Net spin moment per atom and band gap of crystals that contain fluorine from calculation

Here I collect 7 crystals that contain fluorine and give their net spin moment per atom and band gap, each calculated with LAK using VASP. All structures come from an earlier relaxation with r2SCAN.

| crystal | structure | net moment per atom (μB) | band gap (eV) |
|---|---|---|---|
| VCuBr2F | P2/m | 0.60 | 0.9 |
| ZrCoF6 | Fm-3m | 0.38 | 0.0 |
| LiCu2F6 | P321 | 0.33 | 0.0 |
| K2IrF6 | P-3m1 | 0.11 | 0.0 |
| RbNiF3 | cubic perovskite | 0.00 | 3.5 |
| FeSbO2F2 | C2/c | 0.00 | 1.2 |
| CsNiF3 | cubic perovskite | 0.00 | 3.4 |

On the whole, the band gap is smaller where the net spin moment per atom is larger, though not in every case. Compare VCuBr2F with LiCu2F6. Although VCuBr2F has the larger net spin moment per atom, 0.60 μB against 0.33 μB, its band gap of 0.9 eV is larger than that of LiCu2F6, 0.0 eV.